Table of elastic constant C44, elastic constant C12, mean nearest-neighbour distance and elastic constant C11 for crystals of four elements

None of the values in this table are measured. The elastic constant C44, elastic constant C12, mean nearest-neighbour distance and elastic constant C11 of these 11 crystals of four elements come from PET-OMat-S calculations carried out in UPET 0.3.1.

```
crystal	structure	C44 (GPa)	C12 (GPa)	mean nearest-neighbour distance (Å)	C11 (GPa)
AlGa4Sb2As3	R3m	29	30.9	2.54	97.3
AlGa4Sb3As2	R3m	27	29.6	2.57	93.7
La2Zn2CoNi7	P-6m2	54	90.5	2.53	180.2
SrNiCuAs2	I-4m2	34	32.1	2.60	146.7
SnPbSbN	P3m1	1	40.1	2.45	78.8
Zn2AlAgTe4	I-42m	25	34.3	2.68	58.2
AgGe2BiP4	I-4	15	55.5	2.44	90.0
FeNiPdPt	R3m	59	130.9	2.56	298.5
TaCuRhRu	P4mm	87	211.7	2.64	283.5
ZnNiAuRh	F-43m	91	169.9	2.63	154.7
MnGaPtOs	R3m	61	153.4	2.65	326.3
```

The elastic constant C44 runs from 1 GPa for SnPbSbN up to 91 GPa for ZnNiAuRh. On the whole, elastic constant C44 and elastic constant C11 move in the same direction here. Crystals with a higher elastic constant C44 mostly show a higher elastic constant C11. The tendency does not hold everywhere. Take ZnNiAuRh and FeNiPdPt: ZnNiAuRh has the higher elastic constant C44, 91 GPa against 59 GPa, but its elastic constant C11 of 154.7 GPa is lower than the 298.5 GPa of FeNiPdPt. Among the crystals that contain antimony, of which there are 3, the elastic constant C44 averages 19 GPa. The rest of the table averages 53 GPa.